**Results for films that contain phosphorus: band gap and electron affinity**

The table lists the band gap and electron affinity of 19 films that contain phosphorus, calculated with HSE06@PBE in GPAW 26.7.0. The structures used here are those obtained by relaxation with r2SCAN.

```
crystal,crystal structure,film,band gap (eV),electron affinity (eV)
AlGa2AsP2(11-20),P3m1,5.9 Å,1.1,4.727
AlGa2As2P(010),Imm2,5.9 Å,0.9,4.697
Ga2InAs2P(100),Imm2,6.1 Å,1.1,4.465
Al4AsP3(010),Cm,9.8 Å,1.7,4.342
GaP(11-20),wurtzite,5.7 Å,1.8,4.309
In2AsP(11-20),R3m,6.3 Å,1.1,4.287
CdGeP2(110),I-42d,8.1 Å,1.6,4.207
GaIn2AsP2(010),Imm2,18.4 Å,1.4,3.926
Ga3As2P(010),Imm2,17.8 Å,1.5,3.806
AlInSbP(11-20),R3m,8.6 Å,1.7,3.685
AlP(11-20),wurtzite,7.7 Å,2.7,3.582
CaZn2P2(10-11),P-3m1,6.1 Å,1.8,3.579
AlIn2P3(010),Cc,10.5 Å,2.2,3.552
AlInAsP(100),Pmn2_1,4.1 Å,2.6,3.436
AlGa3As3P(010),Cm,4.0 Å,2.4,3.404
Ga2InP3(110),Cmc2_1,3.9 Å,2.9,3.194
BiPO4(001),Cmcm,14.4 Å,5.3,2.934
BaCd2P2(11-20),P-3m1,8.9 Å,1.3,2.869
Ba2PCl(11-20),R-3m,9.2 Å,1.8,1.599
```

No crystal in the table exceeds the band gap of BiPO4(001), which is 5.3 eV. None falls below that of AlGa2As2P(010), which is 0.9 eV. Crystals with a larger electron affinity tend to have a smaller band gap. The trend does not hold for GaP(11-20) against BaCd2P2(11-20). Although GaP(11-20) has a larger electron affinity, 4.309 eV compared with 2.869 eV, its band gap of 1.8 eV is larger than the 1.3 eV of BaCd2P2(11-20).